Computed mean nearest-neighbour distance and density for crystals of space group C2/m

The following table gives the mean nearest-neighbour distance and density of 12 crystals of space group C2/m, as calculated with rev-vdW-DF2 in VASP. Values of the mean atomic mass were taken from the chemical formula and did not come from the calculations.

```
crystal       mean nearest-neighbour distance (Å)  density (g/cm³)  mean atomic mass (u)
NiPO3                                      1.6732            4.287                 27.53
NiPS3                                      2.1240            3.410                 37.17
KGaBr2Cl2                                  2.5849            3.470                 56.59
NiPSe3                                     2.2922            5.138                 65.32
SiBr3                                      2.2231            3.363                 66.95
InS                                        2.5644            5.166                 73.44
CdSn3S4                                    2.6083            5.175                 74.60
AlI                                        2.7740            4.074                 76.94
ZrTi2Sn2Se10                               2.6229            5.501                 80.94
InSe                                       2.7025            6.025                 96.90
Pt3SnTe8                                   2.7506            8.998                143.73
Hg2TeSe                                    2.9145            9.321                151.94
```

Among these crystals, NiPO3 had the smallest mean nearest-neighbour distance (1.6732 Å) and Hg2TeSe the largest (2.9145 Å). Crystals with a higher mean atomic mass generally also had a larger mean nearest-neighbour distance. An exception to this tendency was SiBr3: its mean atomic mass was higher than that of KGaBr2Cl2 (66.95 u against 56.59 u), yet its mean nearest-neighbour distance was smaller (2.2231 Å against 2.5849 Å).